The table lists the band gap and interlayer binding energy of 7 sheets that contain antimony. All values were calculated with PBE+D3(BJ) in Quantum ESPRESSO.

| crystal | form | band gap (eV) | binding energy of the two layers (J/m²) |
|---|---|---|---|
| Sb2TeSeS | turned 180°, Te over Sb | 0.337 | 0.3879 |
| Sb2Te2Se | turned 180°, Te over Sb | 0.384 | 0.4221 |
| BiSbTe3 | turned 180°, Te over Sb | 0.526 | 0.4372 |
| Sb2Te3 | turned 180°, Te over Te | 0.549 | 0.2390 |
| BiSbTe2Se | parallel, Te over Te | 0.573 | 0.2472 |
| BiSbTe2S | turned 180°, Te over Te | 0.651 | 0.2430 |
| BiSbS3 | turned 180°, S over S | 0.764 | 0.1992 |

- The table shows a trend. Where the band gap is larger, the interlayer binding energy is mostly lower.
- BiSbTe3 is an exception. Its band gap is larger than that of Sb2TeSeS (0.526 eV against 0.337 eV). Yet its interlayer binding energy is higher: 0.4372 J/m² against 0.3879 J/m².
- The interlayer binding energy is highest for BiSbTe3 and lowest for BiSbS3. The values are 0.4372 J/m² and 0.1992 J/m².